The table holds 11 hafnium-doped crystals with their substitution energy, distance to the site's neighbours and change in volume per atom, all calculated with PBEsol using the unnamed code.

```
crystal    crystal structure                      defect  substitution energy (eV)  mean distance to neighbours (Å)  change in volume (%)
AlNi               CsCl type  Hf-doped, cell of 32 atoms                     2.966                           2.6751                   4.2
ZnTe             zinc blende  Hf-doped, cell of 32 atoms                     1.989                           2.7643                   2.1
ZnS                 wurtzite  Hf-doped, cell of 36 atoms                     1.705                           2.4517                   2.0
TiCoSi                 P-62m  Hf-doped, cell of 27 atoms                     0.098                           2.8344                   1.3
TiAu2                 I4/mmm  Hf-doped, cell of 27 atoms                    -0.350                           2.8252                   1.2
TiIr3             Cu3Au type  Hf-doped, cell of 32 atoms                    -0.060                           2.7565                   1.0
Ta3Pb                  Pm-3n  Hf-doped, cell of 32 atoms                    -0.141                           3.1150                   0.6
Ta3Nb2VC3               P3m1  Hf-doped, cell of 36 atoms                    -0.029                           2.2297                   0.5
InN                 wurtzite  Hf-doped, cell of 36 atoms                    -3.475                           2.0620                   0.2
Zr5Ge3              P6_3/mcm  Hf-doped, cell of 32 atoms                     0.224                           3.2245                  -0.2
AcN                 wurtzite  Hf-doped, cell of 36 atoms                    -1.380                           2.0924                  -2.8
```

Of all rows, Hf-doped AlNi shows the largest change in volume per atom, at 4.2 %. The smallest change in volume per atom belongs to Hf-doped AcN, at -2.8 %. I see a tendency for the substitution energy to be higher where the change in volume per atom is larger. I note Hf-doped TiAu2 as an exception. Against Hf-doped Zr5Ge3, it has the larger change in volume per atom (1.2 % against -0.2 %), while its substitution energy is lower (-0.350 eV against 0.224 eV). Defect energies are for neutral defects, with atoms exchanged with the pure elements.